Here the calculated formation energies are shown for 15 crystals that contain cobalt. The values come from PBEsol calculations carried out in Quantum ESPRESSO. The mean atomic mass follows from the formula of each crystal, so it is known before any calculation is run.

```
crystal               mean atomic mass (u)  formation energy (eV/atom)
AlCo4Ge3 (R3)                           60                     -0.3402
LaCoAsO (P4/nmm)                        72                     -1.9030
CoWSi (half-Heusler)                    90                     -0.1221
Nb3CoS6 (P6_322)                        53                     -1.1550
CoCu4O5 (P3m1)                          39                     -0.5100
CoNi3Si8 (Pmmm)                         38                     -0.4969
TiCo2Sn (Heusler)                       71                     -0.3880
Fe5Co4Pt (P4/mmm)                       71                     -0.0567
TiCo4W (F-43m)                          78                     -0.1292
CoNiMo2Si2 (R-3m)                       61                      0.0534
Co3PtSi3Ge (Pm)                         66                     -0.5540
AlCoCu (P3m1)                           50                     -0.0062
AlCoIrW (P4mm)                         115                     -0.4361
Ta2Co9Mo (R3m)                          82                     -0.1905
TiCo2IrSi4 (Pm)                         59                     -0.4933
```

In this table, the formation energy and the mean atomic mass show no clear relation to each other.